This table covers 15 crystals of three elements. Their densities of states near the Fermi level come from r2SCAN calculations run in VASP. Before these calculations, all structures had been relaxed with PBE. Of the quantities shown, the mean atomic mass is the one set by the formula alone.

```
crystal          structure  mean atomic mass (u)  DOS within 0.2 eV of the Fermi level (states/eV per atom)
GeSnS4                Cmmm                  53.3                                                       0.12
Si5Ge2C3              Imm2                  32.2                                                       0.14
CoNi2Si6             P-3m1                  38.3                                                       0.17
HfSiTe              P4/nmm                 111.4                                                       0.23
Zr3NbC4               R-3m                  51.8                                                       0.25
AlCu2Ag               R-3m                  65.5                                                       0.26
Hg2NF                  R3m                 108.5                                                       0.27
VCo2Si6              P-3m1                  37.5                                                       0.34
In4As3N               Cmmm                  87.3                                                       0.39
Ti2NbN2                R3m                  43.3                                                       0.39
HgPdSi2               Cmcm                  90.8                                                       0.43
Y2AlAg5               R-3m                  93.0                                                       0.54
TiRuSn            P6_3/mmc                  89.2                                                       0.63
LaFe2Si2            I4/mmm                  61.4                                                       0.64
RbNbF3    cubic perovskite                  47.1                                                       1.22
```

Of all entries, RbNbF3 reaches the highest density of states near the Fermi level (1.22 states/eV per atom) and GeSnS4 the lowest (0.12 states/eV per atom). In this table, the mean atomic mass and the density of states near the Fermi level show no clear relation. For the rest of the table the mean density of states near the Fermi level is 0.35 states/eV per atom, compared with 0.62 states/eV per atom for the 3 crystals that contain niobium.